Computed band gap and effective electron mass of sheets that contain indium

The following table presents the band gap and effective electron mass of 14 sheets that contain indium, as calculated with r2SCAN using VASP.

```
crystal,band gap (eV),electron mass (mₑ)
InCl3,4.605,0.844
In2Si2TeS5,1.983,0.599
InSiTeS2,1.822,0.537
In3BiTe3Se3,0.437,0.517
AlIn5Te6,1.907,0.389
In2BrCl,2.833,0.380
In2Si2Te5S,1.099,0.373
InGe2SbS5,0.950,0.289
AlGaIn2SeS3,2.438,0.281
Al3In3Te2Se4,1.956,0.267
Al2GaIn3Te2Se4,1.917,0.235
AlGaIn10Te12,1.769,0.226
Ga2In2SeS3,2.299,0.226
AlGa2In3Te2Se4,1.792,0.206
```

The values given here reveal no systematic dependence of the band gap on the effective electron mass. A comparison of averages gives a mean effective electron mass of 0.235 mₑ for the 5 crystals that contain gallium, against 0.466 mₑ for all other entries. Although the effective electron mass of In2BrCl (0.380 mₑ) is close to that of In2Si2Te5S (0.373 mₑ), the two crystals differ markedly in band gap: 2.833 eV against 1.099 eV. Of all the entries, InCl3 shows the largest effective electron mass (0.844 mₑ), while AlGa2In3Te2Se4 shows the smallest effective electron mass (0.206 mₑ).